Crystals of two elements compared by effective electron mass and band gap

The table lists effective electron mass and band gap for 9 crystals of two elements, calculated with PW91 in PySCF. Before these calculations, the structures were relaxed with PBE.

| crystal | structure | electron mass (mₑ) | band gap (eV) |
|---|---|---|---|
| MgO | rock salt | 0.331 | 4.383 |
| MgS | rock salt | 0.333 | 2.647 |
| HgS | P3_221 | 0.719 | 1.785 |
| MgSe | rock salt | 0.277 | 1.685 |
| HgSe | P3_221 | 0.684 | 1.117 |
| Cs2Se3 | Cmc2_1 | 0.544 | 0.706 |
| HgTe | P3_221 | 0.424 | 0.590 |
| Cs2Te3 | Cmc2_1 | 0.528 | 0.484 |
| Si5Sn | P31m | 0.281 | 0.321 |

MgO tops the table in band gap with 4.383 eV, while Si5Sn comes last with 0.321 eV. For these crystals, the effective electron mass and the band gap show no evident connection.